# Calculated Poisson's ratio and mean nearest-neighbour distance for crystals of space group R3

None of the numbers in this table were measured. They are the Poisson's ratio and mean nearest-neighbour distance of 12 crystals of space group R3, computed with SevenNet-0 in SevenNet.

```
crystal         Poisson's ratio  mean nearest-neighbour distance (Å)
TaMnMoP3                   0.35                               2.3914
Na5Li3HfO6                 0.27                               2.0991
AlBi3O6                    0.41                               2.0779
MgZnSn2O6                  0.34                               2.0629
MgZn3Cd2O6                 0.37                               2.0285
Mg2GeSnO6                  0.29                               1.9792
Sc2AlGa3In2O12             0.32                               1.9740
AlGa2InO6                  0.32                               1.9456
Al2GaInO6                  0.31                               1.9225
MgZnGe2O6                  0.32                               1.9214
MgZnSi2O6                  0.29                               1.8273
SrYTiB2O7                  0.45                               1.6054
```

In this table, the mean nearest-neighbour distance and the Poisson's ratio show no clear relation to each other. Consider MgZnSi2O6 0.29, MgZnGe2O6 0.32, MgZnSn2O6 0.34. As one element is replaced by the next heavier member of its group, the Poisson's ratio increases each time. Na5Li3HfO6 and AlBi3O6 are a near match in mean nearest-neighbour distance (2.0991 Å and 2.0779 Å) but not in Poisson's ratio, which is 0.27 for Na5Li3HfO6 and 0.41 for AlBi3O6. A calculation of this sort does not reveal whether all of these crystals can be synthesised. Several may exist only on paper.